Calculations with PBE in VASP 6.6.1 supply the transverse speed of sound, minimum optical phonon frequency, density and Poisson's ratio of the 7 crystals of space group P4/mmm shown below.

| crystal | transverse speed of sound (km/s) | min. optical phonon at Γ (cm⁻¹) | density (g/cm³) | Poisson's ratio |
|---|---|---|---|---|
| SrTiAl2O6 | 5.0 | -389.15 | 4.69 | 0.2363 |
| ZrHfGe2O6 | 3.4 | -260.19 | 6.09 | 0.3108 |
| Sr2TiPbO6 | 3.5 | -259.92 | 6.25 | 0.2610 |
| NaLaZr2O6 | 3.8 | -95.13 | 5.17 | 0.2933 |
| CdSnSeS | 2.1 | -35.69 | 5.84 | 0.2971 |
| Ca6SbPCl6 | 3.1 | 54.65 | 2.51 | 0.2296 |
| NaAgO | 2.4 | 57.44 | 4.99 | 0.2679 |

A tendency is apparent: the transverse speed of sound is mostly lower in those crystals where the minimum optical phonon frequency is higher. The tendency does not hold for NaLaZr2O6 and ZrHfGe2O6. With a minimum optical phonon frequency of -95.13 cm⁻¹, NaLaZr2O6 lies above ZrHfGe2O6 at -260.19 cm⁻¹, yet the transverse speed of sound of NaLaZr2O6 is higher, with 3.8 km/s against 3.4 km/s. The minimum optical phonon frequency ranges from -389.15 cm⁻¹ for SrTiAl2O6 to 57.44 cm⁻¹ for NaAgO. Volumes calculated with PBE are generally a little larger than measured values, so the resulting densities are slightly too low. In the table of phonon frequencies, a negative entry denotes an imaginary frequency. Such a value indicates that the structure is not stable in the form given. These calculations leave open whether every crystal listed can be synthesised. Several of them exist only on paper.